### Calculated Debye temperature and volume per atom for crystals that contain tantalum

Here you find calculated Debye temperature and volume per atom for 9 crystals that contain tantalum. The method is PBE, and the program is the unnamed code.

| crystal | structure | elastic Debye temperature (K) | volume per atom (Å³) |
|---|---|---|---|
| ZrTa2 | Fmmm | 223.69 | 19.64 |
| Ta2AsP | Pc | 399.93 | 16.73 |
| TaAl3 | I4/mmm | 508.81 | 15.94 |
| TaVW2 | P2/m | 291.70 | 15.94 |
| TaAlCo2 | P4/mmm | 422.37 | 12.90 |
| TaNb3N4 | C2 | 728.91 | 10.95 |
| TaNbN2 | Pc | 680.93 | 10.94 |
| Li2TaPO6 | R3 | 736.44 | 9.10 |
| TaV2B6 | R-3m | 871.29 | 8.38 |

The volume per atom spans from 8.38 Å³ for TaV2B6 to 19.64 Å³ for ZrTa2. Crystals with a higher Debye temperature tend to have a smaller volume per atom. The trend is not strict. For Ta2AsP the Debye temperature is 399.93 K, for TaVW2 it is 291.70 K. So Ta2AsP has the higher Debye temperature. But the volume per atom of Ta2AsP (16.73 Å³) is larger than that of TaVW2 (15.94 Å³).